## Computed substitution energy, maximum gap near the Fermi level and change in volume per atom for point defects in crystals that contain chlorine

The table that follows reports the substitution energy, maximum gap near the Fermi level and change in volume per atom of 6 point defects in crystals that contain chlorine, each calculated with PBE+D3(BJ) in VASP.

```json
[
  {"crystal": "MgCl2", "crystal structure": "CdI2 type", "defect": "Ag-doped, cell of 27 atoms", "substitution energy (eV)": 5.052, "max. gap near the Fermi level (eV)": 4.29, "change in volume (%)": 0.0},
  {"crystal": "HfCl4", "crystal structure": "P2/c", "defect": "S-doped, cell of 30 atoms", "substitution energy (eV)": 2.568, "max. gap near the Fermi level (eV)": 2.68, "change in volume (%)": -0.3},
  {"crystal": "BiSCl", "crystal structure": "Pnma", "defect": "P-doped, cell of 24 atoms", "substitution energy (eV)": 2.437, "max. gap near the Fermi level (eV)": 1.52, "change in volume (%)": -0.8},
  {"crystal": "Bi2BrClO2", "crystal structure": "Imma", "defect": "Cd-doped, cell of 24 atoms", "substitution energy (eV)": 2.180, "max. gap near the Fermi level (eV)": 2.53, "change in volume (%)": -0.5},
  {"crystal": "SiPCl", "crystal structure": "Cc", "defect": "Se-doped, cell of 30 atoms", "substitution energy (eV)": 0.878, "max. gap near the Fermi level (eV)": 0.45, "change in volume (%)": -2.8},
  {"crystal": "CdCl2", "crystal structure": "R-3m", "defect": "Zn-doped, cell of 36 atoms", "substitution energy (eV)": 0.112, "max. gap near the Fermi level (eV)": 3.46, "change in volume (%)": -1.2}
]
```

Among these crystals, Ag-doped MgCl2 has the largest maximum gap near the Fermi level at 4.29 eV, while Se-doped SiPCl has the smallest at 0.45 eV. As a rule, though not without exceptions, a larger change in volume per atom goes along with a larger maximum gap near the Fermi level in this set. The trend does not hold for Cd-doped Bi2BrClO2 and Zn-doped CdCl2. Although the change in volume per atom of Cd-doped Bi2BrClO2, -0.5 %, is larger than that of Zn-doped CdCl2, -1.2 %, its maximum gap near the Fermi level is smaller, at 2.53 eV against 3.46 eV.